### Computed density of states near the Fermi level and Fermi velocity of crystals that contain molybdenum

For 10 crystals that contain molybdenum I calculated the density of states near the Fermi level and Fermi velocity with PBE, running the calculations in GPAW 26.7.0. The results are in the table that follows. I did not calculate the mean atomic mass. It comes directly from the chemical formula.

| crystal | DOS within 0.2 eV of the Fermi level (states/eV per atom) | mean atomic mass (u) | mean Fermi velocity (×10⁵ m/s) |
|---|---|---|---|
| WMoC2 (P-3m1) | 0.35 | 76.0 | 3.75 |
| W3Mo (Immm) | 0.50 | 161.9 | 7.22 |
| WMoSb2 (P-6m2) | 0.52 | 130.8 | 4.92 |
| WMo (P2_1/m) | 0.54 | 139.9 | 7.11 |
| Mo2N (R-3m) | 0.59 | 68.6 | 3.93 |
| ZrMoS2 (Pmm2) | 0.60 | 62.8 | 3.96 |
| AgMo3 (Cmmm) | 0.69 | 98.9 | 5.59 |
| Al2Mo (I4/mmm) | 0.94 | 50.0 | 3.03 |
| TaMo (R-3m) | 0.98 | 138.4 | 5.47 |
| Nb3Mo (Fm-3m) | 1.10 | 93.7 | 5.65 |

I find the highest Fermi velocity for W3Mo, 7.22 ×10⁵ m/s, and the lowest for Al2Mo, 3.03 ×10⁵ m/s. Crystals with a higher mean atomic mass mostly have a higher Fermi velocity as well. Compare WMoC2 with ZrMoS2. Although WMoC2 has the higher mean atomic mass, 76.0 u against 62.8 u, its Fermi velocity of 3.75 ×10⁵ m/s is lower than that of ZrMoS2, 3.96 ×10⁵ m/s. A further exception is WMoSb2. Its mean atomic mass is higher than that of Nb3Mo (130.8 u against 93.7 u), yet its Fermi velocity is lower (4.92 ×10⁵ m/s against 5.65 ×10⁵ m/s).